### Films that contain mercury: electron affinity, band gap and ionisation energy

Below are r2SCAN results for 11 films that contain mercury. The calculations were run in VASP and give the electron affinity, band gap and ionisation energy of each crystal. Before these calculations, all structures had been relaxed with PBEsol.

```
crystal,crystal structure,film,electron affinity (eV),band gap (eV),ionisation energy (eV)
HgGeS(11-20),–,"9 Å, Ge at the surface",4.297,0.72,5.0
Hg5Se4S(11-20),R3m,4.3 Å,4.134,1.40,5.5
CdHg2Te2Se(010),–,"14 Å, Se at the surface",4.757,0.65,5.4
Zn2Hg2TeS3(11-20),–,"8 Å, Te at the surface",3.815,1.83,5.6
CdHgTeS(11-20),R3m,8.7 Å,4.375,1.21,5.6
Zn2CdHgS4(010),Cm,5.9 Å,3.831,2.41,6.2
Hg5Si2Ge3S5(11-20),–,"9 Å, Si at the surface",4.612,0.72,5.3
HgGeSb2(11-20),R3m,4.5 Å,4.437,0.56,5.0
MgHg2Te2S(100),Imm2,8.9 Å,4.600,0.89,5.5
Hg5Ge3Pb2S5(11-20),–,"9 Å, Pb at the surface",3.432,0.78,4.2
CdHg2Te2S(010),–,"14 Å, S at the surface",5.021,0.42,5.4
```

The ionisation energy of Zn2CdHgS4(010) is the highest in this set, at 6.2 eV. At the other end, Hg5Ge3Pb2S5(11-20) has an ionisation energy of 4.2 eV. Crystals with a larger band gap tend to have a higher ionisation energy. The trend is not strict. An example against the trend is Hg5Ge3Pb2S5(11-20). Its band gap of 0.78 eV exceeds the 0.42 eV of CdHg2Te2S(010). Its ionisation energy of 4.2 eV is nonetheless lower than that of CdHg2Te2S(010), which is 5.4 eV. Of the crystals listed, 4 contain germanium. These have a mean ionisation energy of 4.9 eV, compared with 5.6 eV for the remainder.